Crystals with the half-Heusler structure: maximum zone-centre phonon frequency without LO shift, elastic constant C11, effective electron mass and minimum direct gap

In this experiment the maximum zone-centre phonon frequency without LO shift, elastic constant C11, effective electron mass and minimum direct gap of 7 crystals with the half-Heusler structure were computed with r2SCAN, and the unnamed code was used for all runs. The table collects the results.

| crystal | max. phonon at Γ, no LO shift (cm⁻¹) | C11 (GPa) | electron mass (mₑ) | minimum direct gap (eV) |
|---|---|---|---|---|
| ScPtSb | 227.62 | 190.5 | 1.1 | 1.068 |
| HfPtSi | 259.56 | 246.9 | 1.0 | 2.466 |
| TiNiSi | 342.24 | 295.0 | 0.9 | 1.574 |
| VFeBi | 252.46 | 268.3 | 0.6 | 1.208 |
| VCoSi | 372.62 | 356.1 | 0.4 | 1.378 |
| CaMgGe | 228.17 | 103.6 | 0.4 | 1.488 |
| RbNaSe | 124.37 | 32.7 | 0.3 | 2.396 |

Crystals with a higher elastic constant C11 tend to have a higher maximum zone-centre phonon frequency without LO shift as well. The tendency does not hold for ScPtSb compared with CaMgGe. With 190.5 GPa its elastic constant C11 is higher than the 103.6 GPa of CaMgGe, while its maximum zone-centre phonon frequency without LO shift of 227.62 cm⁻¹ is lower than 228.17 cm⁻¹. The highest elastic constant C11 in this set belongs to VCoSi (356.1 GPa) and the lowest to RbNaSe (32.7 GPa).